Listed are 16 crystals of space group P4/mmm that contain tungsten with their formation energy and c-axis product of resistivity and mean free path, each calculated with PBEsol in VASP.

```json
[
  {"crystal": "Ta3W", "formation energy (eV/atom)": -0.0351, "c-axis product of resistivity and mean free path (×10⁻¹⁶ Ω m²)": 5.80},
  {"crystal": "TiWGe4", "formation energy (eV/atom)": -0.2195, "c-axis product of resistivity and mean free path (×10⁻¹⁶ Ω m²)": 21.73},
  {"crystal": "TiWCN", "formation energy (eV/atom)": -0.7029, "c-axis product of resistivity and mean free path (×10⁻¹⁶ Ω m²)": 4.93},
  {"crystal": "Ti2NiW", "formation energy (eV/atom)": -0.2178, "c-axis product of resistivity and mean free path (×10⁻¹⁶ Ω m²)": 13.44},
  {"crystal": "TaAl4W", "formation energy (eV/atom)": -0.0051, "c-axis product of resistivity and mean free path (×10⁻¹⁶ Ω m²)": 15.62},
  {"crystal": "Ta2WMo3", "formation energy (eV/atom)": -0.1549, "c-axis product of resistivity and mean free path (×10⁻¹⁶ Ω m²)": 8.21},
  {"crystal": "TaWGe4", "formation energy (eV/atom)": -0.1537, "c-axis product of resistivity and mean free path (×10⁻¹⁶ Ω m²)": 39.89},
  {"crystal": "WMo2", "formation energy (eV/atom)": -0.0084, "c-axis product of resistivity and mean free path (×10⁻¹⁶ Ω m²)": 6.52},
  {"crystal": "NbW3", "formation energy (eV/atom)": -0.0639, "c-axis product of resistivity and mean free path (×10⁻¹⁶ Ω m²)": 8.88},
  {"crystal": "NbWMo2", "formation energy (eV/atom)": -0.1009, "c-axis product of resistivity and mean free path (×10⁻¹⁶ Ω m²)": 7.49},
  {"crystal": "MgPt2W", "formation energy (eV/atom)": -0.5097, "c-axis product of resistivity and mean free path (×10⁻¹⁶ Ω m²)": 11.57},
  {"crystal": "VWGe4", "formation energy (eV/atom)": -0.1355, "c-axis product of resistivity and mean free path (×10⁻¹⁶ Ω m²)": 41.71},
  {"crystal": "TiTaW2", "formation energy (eV/atom)": -0.0126, "c-axis product of resistivity and mean free path (×10⁻¹⁶ Ω m²)": 4.54},
  {"crystal": "Nb3W", "formation energy (eV/atom)": -0.0253, "c-axis product of resistivity and mean free path (×10⁻¹⁶ Ω m²)": 5.17},
  {"crystal": "AgIr2W", "formation energy (eV/atom)": -0.0014, "c-axis product of resistivity and mean free path (×10⁻¹⁶ Ω m²)": 8.52},
  {"crystal": "Ti3Cu2W", "formation energy (eV/atom)": -0.0502, "c-axis product of resistivity and mean free path (×10⁻¹⁶ Ω m²)": 12.79}
]
```

The formation energy ranges from −0.7029 eV/atom for TiWCN to −0.0014 eV/atom for AgIr2W. Across these crystals, the formation energy gives no clear indication of the c-axis product of resistivity and mean free path. The formation energy hardly separates Ta2WMo3 from TaWGe4, at −0.1549 eV/atom and −0.1537 eV/atom, while the c-axis product of resistivity and mean free path does, at 8.21 ×10⁻¹⁶ Ω m² and 39.89 ×10⁻¹⁶ Ω m².